Calculations with SevenNet-0 in SevenNet gave defect formation energy, maximum shift of a host atom and outward shift of the neighbours for 12 point defects in crystals that contain silicon. The results are listed below.

| crystal | crystal structure | defect | defect formation energy (eV) | max. shift of a host atom (Å) | mean outward shift of neighbours (Å) |
|---|---|---|---|---|---|
| CrSi | P2_13 | Si-on-Cr antisite, cell of 32 atoms | −0.17 | 0.2 | 0.03 |
| Si3Ge7 | R3m | Ge-on-Si antisite (site 3 of 3), cell of 40 atoms | 0.02 | 0.1 | 0.04 |
| ZrHfSi2O8 | I-4m2 | O vacancy (site 1 of 2), cell of 35 atoms | 6.07 | 0.2 | −0.20 |
| CeCu2Si2 | I4/mmm | Cu-on-Ce antisite, cell of 25 atoms | 3.81 | 0.1 | −0.02 |
| Si11Ge | P3m1 | Si vacancy (site 1 of 11), cell of 47 atoms | 2.40 | 0.7 | 0.53 |
| Si4GeSn3 | Cm | Sn-on-Ge antisite, cell of 32 atoms | 0.33 | 0.2 | 0.14 |
| Si3N4 | Fd-3m | N vacancy, cell of 27 atoms | 5.51 | 0.2 | 0.04 |
| SiC | P6_3mc | Si vacancy (site 2 of 2), cell of 31 atoms | 8.02 | 0.2 | 0.14 |
| MoSiC2 | P6_3mc | Mo vacancy, cell of 31 atoms | 3.92 | 0.1 | 0.03 |
| Si2GeN4 | P2_1/m | N vacancy (site 2 of 4), cell of 27 atoms | 4.12 | 0.4 | −0.12 |
| Si7Ge | R3m | Ge-on-Si antisite (site 1 of 7), cell of 32 atoms | −0.01 | 0.1 | 0.04 |
| Si3Ge3N8 | R3 | N vacancy (next to 2 Ge and 1 Si), cell of 27 atoms | 2.50 | 0.2 | −0.10 |

The Si vacancy in Si11Ge has the largest outward shift of the neighbours in the table, 0.53 Å. The smallest outward shift of the neighbours belongs to the O vacancy in ZrHfSi2O8, with −0.20 Å. In this table, the defect formation energy does not follow the outward shift of the neighbours in any clear way.